The table below lists the distance to the site's neighbours and change in volume per atom of 8 germanium-doped crystals. All values were calculated with PBEsol in VASP.

| crystal | crystal structure | defect | mean distance to neighbours (Å) | change in volume (%) |
|---|---|---|---|---|
| GaIn3Sb2As2 | P3m1 | Ge-doped, cell of 32 atoms | 2.621 | 0.33 |
| VPO5 | C2/m | Ge-doped, cell of 28 atoms | 1.760 | 4.91 |
| In2O3 | R-3c | Ge-doped, cell of 30 atoms | 1.979 | −1.24 |
| Al2Ga3Sb5 | R3m | Ge-doped, cell of 30 atoms | 2.705 | 0.95 |
| ScInN2 | R-3m | Ge-doped, cell of 28 atoms | 2.534 | 6.01 |
| Si | diamond | Ge-doped, cell of 32 atoms | 2.391 | 0.34 |
| Al4GaSb5 | Imm2 | Ge-doped, cell of 30 atoms | 2.469 | −1.48 |
| AlInCu2O4 | P-3m1 | Ge-doped, cell of 32 atoms | 2.091 | 2.58 |

The change in volume per atom ranged from −1.48 % for Ge-doped Al4GaSb5 to 6.01 % for Ge-doped ScInN2. For these crystals, the change in volume per atom was not a useful guide to the distance to the site's neighbours, as the two showed no clear relation.